**Screening of crystals that contain carbon by mean nearest-neighbour distance, density of states near the Fermi level, elastic constant C44 and Young's modulus**

The table below lists the mean nearest-neighbour distance, density of states near the Fermi level, elastic constant C44 and Young's modulus of 13 crystals that contain carbon, all calculated with PBEsol in SIESTA.

| crystal | structure | mean nearest-neighbour distance (Å) | DOS within 0.2 eV of the Fermi level (states/eV per atom) | C44 (GPa) | Young's modulus (GPa) |
|---|---|---|---|---|---|
| WC | WC type | 2.1954 | 0.15 | 320.3 | 718 |
| TaC | rock salt | 2.2207 | 0.31 | 186.2 | 572 |
| NbVC2 | P4/mmm | 2.1566 | 0.50 | 180.9 | 532 |
| Ti3TaC4 | Pm-3m | 2.1710 | 0.22 | 193.7 | 516 |
| TiVC2 | P4/mmm | 2.0988 | 0.41 | 191.7 | 516 |
| Ti4C3N | Pm-3m | 2.1383 | 0.22 | 194.1 | 498 |
| ZrNbC2 | P4/mmm | 2.2713 | 0.31 | 177.3 | 489 |
| HfC | rock salt | 2.3051 | 0.14 | 178.2 | 463 |
| TaC | zinc blende | 2.0752 | 0.36 | 86.9 | 221 |
| NbC | zinc blende | 2.0837 | 0.50 | 69.2 | 174 |
| La3InC | Pm-3m | 2.8098 | 0.74 | 38.6 | 98 |
| La3AlC | Pm-3m | 2.7945 | 0.80 | 35.9 | 91 |
| Y2C | R-3m | 2.4558 | 0.93 | 13.5 | 77 |

As a rule, though not without exceptions, a crystal with a higher Young's modulus in this table also has a higher elastic constant C44. An exception to this trend shows up with TaC (rock salt) and Ti4C3N. Although TaC (rock salt) has the higher Young's modulus of the two (572 GPa against 498 GPa), its elastic constant C44 is lower, at 186.2 GPa against 194.1 GPa. At the top of the range, the Young's modulus of WC is highest, at 718 GPa. At the bottom sits Y2C, with 77 GPa.